**Crystals that contain nickel: maximum atomic spin moment, formation energy and density of states near the Fermi level**

This table lists the maximum atomic spin moment, formation energy and density of states near the Fermi level of 13 crystals that contain nickel. We calculate all values with optB86b-vdW in VASP 6.6.1.

| crystal | structure | max. spin moment of an atom (μB) | formation energy (eV/atom) | DOS within 0.2 eV of the Fermi level (states/eV per atom) |
|---|---|---|---|---|
| ZnCrFeNi | P4mm | 2.663 | 0.25 | 1.38 |
| CrFeNiCu | P4mm | 2.278 | 0.13 | 1.03 |
| FeNi | CsCl type | 2.693 | 0.10 | 1.58 |
| Fe2Ni | Cmme | 2.392 | 0.02 | 1.09 |
| Co2NiSn | P4/mmm | 1.007 | 0.01 | 1.35 |
| Co2Ni | P4/nmm | 1.646 | 0.00 | 1.12 |
| Mn2Ni | P4/nmm | 0.947 | 0.00 | 1.39 |
| CoNiPdPt | Pmmm | 1.873 | −0.01 | 1.41 |
| MnFeNi6 | P4/mmm | 3.231 | −0.09 | 0.76 |
| FeNiPdPt | Pmmm | 3.118 | −0.12 | 0.91 |
| MnNi4Ge3 | Im-3m | 3.349 | −0.14 | 0.62 |
| MnNiPdPt | Pmmm | 3.552 | −0.20 | 0.94 |
| MnNi2Si | Heusler | 3.213 | −0.34 | 0.70 |

The density of states near the Fermi level and the maximum atomic spin moment tend to move in opposite directions: a higher density of states near the Fermi level usually comes with a smaller maximum atomic spin moment. Compare FeNi with Co2Ni: FeNi has a higher density of states near the Fermi level (1.58 states/eV per atom against 1.12 states/eV per atom), and still its maximum atomic spin moment is larger (2.693 μB against 1.646 μB). MnNiPdPt also breaks the tendency: its density of states near the Fermi level of 0.94 states/eV per atom is higher than the 0.70 states/eV per atom of MnNi2Si, yet its maximum atomic spin moment of 3.552 μB is larger than the 3.213 μB of MnNi2Si. Nearly equal densities of states near the Fermi level (1.38 states/eV per atom for ZnCrFeNi, 1.39 states/eV per atom for Mn2Ni) go with clearly different maximum atomic spin moments (2.663 μB and 0.947 μB).